### Computed volume per atom, formation energy, band gap and density of crystals of space group Cmcm

The table below lists the volume per atom, formation energy, band gap and density of 9 crystals of space group Cmcm, calculated with mBEEF in VASP.

| crystal | volume per atom (Å³) | formation energy (eV/atom) | band gap (eV) | density (g/cm³) |
|---|---|---|---|---|
| Li4GeO4 | 9.42 | -2.265 | 5.2 | 3.2 |
| MgTi2O5 | 11.32 | -3.308 | 3.3 | 3.7 |
| Li4SnO4 | 10.37 | -2.102 | 3.4 | 3.7 |
| MgZr2O5 | 13.43 | -3.564 | 5.0 | 4.4 |
| BaSr2O3 | 18.40 | -2.842 | 3.4 | 5.4 |
| Ba2SrO3 | 19.55 | -2.813 | 3.3 | 5.8 |
| Ti3Ru | 15.45 | -0.403 | 0.0 | 6.6 |
| V3Ru | 13.10 | -0.370 | 0.0 | 8.0 |
| Ta3Ru | 16.18 | -0.284 | 0.0 | 16.5 |

The volume per atom and the density broadly rise together. Crystals with a larger volume per atom mostly also have a higher density. This does not hold for BaSr2O3 and V3Ru. Although the volume per atom of BaSr2O3 is larger (18.40 Å³ compared with 13.10 Å³), its density is lower (5.4 g/cm³ compared with 8.0 g/cm³). The density follows directly from two quantities, the mean atomic mass and the volume per atom: it is their ratio, and with u and Å³ as units a factor of 1.6605 converts it to g/cm³. Li4GeO4 shows the smallest volume per atom (9.42 Å³), and Ba2SrO3 the largest (19.55 Å³).